## Point defects in crystals that contain boron: defect formation energy and gap between filled and empty levels

The table lists the defect formation energy and gap between filled and empty levels of 11 point defects in crystals that contain boron, which we calculate with PBE in ABINIT.

\begin{tabular}{lrrrr}
\hline
crystal & crystal structure & defect & defect formation energy (eV) & gap between filled and empty levels (eV) \\
\hline
Al3GaB2N6 & Cm & Al interstitial, cell of 37 atoms & 2.049 & 0.150 \\
BN & wurtzite & Li interstitial, +1.5\% biaxial strain in the (0001) plane, cell of 49 atoms & 7.258 & 0.000 \\
AlB2P3 & P3m1 & B-on-P antisite (next to 4 B), cell of 24 atoms & 2.808 & 0.000 \\
AlGa3B2P6 & Pm & P-on-Ga antisite (site 2 of 3), cell of 24 atoms & 1.924 & 0.000 \\
B3SbP2 & P3m1 & Sb interstitial, cell of 25 atoms & 7.441 & 0.000 \\
Al5BP6 & Cm & H interstitial, cell of 37 atoms & 0.238 & 0.359 \\
AlBN2 & P-4m2 & Al-on-B antisite, cell of 32 atoms & -1.141 & 3.090 \\
B2PN & P3m1 & P-on-B antisite (3-fold site), cell of 36 atoms & 2.639 & 0.087 \\
Al6GaBN8 & P-42m & Al vacancy (site 3 of 3), cell of 31 atoms & 6.340 & 0.560 \\
TaNbB2O8 & I-4m2 & Ta-on-Nb antisite, cell of 48 atoms & -0.767 & 2.954 \\
B6P & R-3m & B vacancy (next to 6 B), cell of 27 atoms & 4.536 & 0.000 \\
\hline
\end{tabular}

Crystals with a higher defect formation energy mostly have a smaller gap between filled and empty levels. The Al vacancy in Al6GaBN8 and the P-on-Ga antisite in AlGa3B2P6 run against this tendency: the Al vacancy in Al6GaBN8 has the higher defect formation energy of the two (6.340 eV against 1.924 eV), yet its gap between filled and empty levels, 0.560 eV, is larger than that of the P-on-Ga antisite in AlGa3B2P6, 0.000 eV. Averaged over the 6 crystals that contain phosphorus, the gap between filled and empty levels comes to 0.074 eV, against 1.351 eV for the rest.